This table holds calculated energy above the bulk and minimum direct gap for 8 sheets that contain lead, obtained with rVV10 in Quantum ESPRESSO.

```
crystal              form  energy above the bulk (J/m²)  minimum direct gap (eV)
SiPbTeC          2 layers                           0.3                     0.38
PbAs2Te2Se2  single layer                           0.4                     0.95
PbBi2Te4     single layer                           0.4                     1.21
SnPb3O4          2 layers                           0.5                     1.51
PbO              4 layers                           0.5                     1.92
GePbI2Br2        3 layers                           0.3                     1.94
SnPb5O6      single layer                           0.5                     2.20
PbBr2            5 layers                           0.2                     2.32
```

- The values showed no evident connection between minimum direct gap and energy above the bulk.
- Across the table, the 3 crystals that contain tellurium had a mean minimum direct gap of 0.85 eV, and the others one of 1.98 eV.
- The minimum direct gap of PbO (1.92 eV) was close to that of GePbI2Br2 (1.94 eV), yet their energy above the bulk differed clearly, 0.5 J/m² against 0.3 J/m².
- Of all entries, the minimum direct gap was largest for PbBr2 (2.32 eV) and smallest for SiPbTeC (0.38 eV).